This memo covers 11 crystals that contain copper. Their bulk modulus and minimum optical phonon frequency come from EAM calculations run in LAMMPS 22 Jul 2025 and are given in the table that follows.

\begin{tabular}{lrrr}
\hline
crystal & structure & bulk modulus (GPa) & min. optical phonon at Γ (cm⁻¹) \\
\hline
AlNi2Cu3 & Pm & 81 & 42 \\
Al5Cu & Pmmm & 90 & 81 \\
Ti2Cu2Ag & R3m & 101 & 54 \\
Mg2Cu3Au & R-3m & 102 & 38 \\
Ti4NiCu5 & P4/mmm & 115 & 76 \\
CoCuAg2 & P4mm & 124 & 91 \\
CoCuAg & Imm2 & 134 & 127 \\
Fe2Co3Cu3 & P4mm & 136 & 127 \\
Co5Cu2Ag & Pm & 142 & 91 \\
Co5Cu3 & Pmm2 & 152 & 85 \\
CoNi6Cu & P4/mmm & 174 & 150 \\
\hline
\end{tabular}

The highest bulk modulus in the table belongs to CoNi6Cu, and the lowest bulk modulus belongs to AlNi2Cu3. The table shows a positive tendency between minimum optical phonon frequency and bulk modulus. A higher minimum optical phonon frequency mostly comes with a higher bulk modulus. When CoCuAg and Co5Cu3 are compared, the tendency is reversed: CoCuAg has the higher minimum optical phonon frequency, 127 cm⁻¹ against 85 cm⁻¹, yet its bulk modulus is lower, 134 GPa against 152 GPa. The 6 crystals that contain cobalt have a mean bulk modulus of 144 GPa. The others average 98 GPa.